The table lists maximum gap near the Fermi level, distance to the site's neighbours and change in volume per atom for 9 point defects in crystals that contain silicon, calculated with PBEsol in VASP.

| crystal | crystal structure | defect | max. gap near the Fermi level (eV) | mean distance to neighbours (Å) | change in volume (%) |
|---|---|---|---|---|---|
| Si | P6_3/mmc | P-doped, −1.5% biaxial strain in the (0001) plane, cell of 36 atoms | 0.22 | 2.316 | -0.704 |
| NiSi3P4 | I-42m | Co-doped, cell of 32 atoms | 0.21 | 2.110 | -0.151 |
| Si7SnC8 | Cm | Sb-doped, cell of 32 atoms | 1.46 | 2.094 | 2.864 |
| HfSiC2 | P3m1 | Al-doped, cell of 32 atoms | 0.84 | 2.072 | 0.750 |
| In2Si2O7 | C2/m | Bi-doped, cell of 33 atoms | 1.35 | 2.071 | 3.693 |
| Si4GeC5 | P3m1 | Sb-doped, cell of 40 atoms | 1.53 | 2.064 | 1.570 |
| SiC | wurtzite | 12.5% Al, −0.5% biaxial strain in the (0001) plane | 1.90 | 1.967 | 1.225 |
| SiO2 | P4_2/mnm | Al-doped, cell of 24 atoms | 5.35 | 1.858 | 1.738 |
| MgSiO3 | C2/m | N-doped, cell of 30 atoms | 2.71 | 1.680 | 0.700 |

Of the crystals listed, P-doped Si has the largest distance to the site's neighbours (2.316 Å) and N-doped MgSiO3 the smallest distance to the site's neighbours (1.680 Å). Crystals with a larger maximum gap near the Fermi level mostly have a smaller distance to the site's neighbours.

An exception: the maximum gap near the Fermi level of P-doped Si is larger than that of Co-doped NiSi3P4 (0.22 eV against 0.21 eV), whereas its distance to the site's neighbours is larger (2.316 Å against 2.110 Å). Of the crystals listed, 3 contain oxygen. Their mean distance to the site's neighbours is 1.870 Å, compared with 2.104 Å for the others.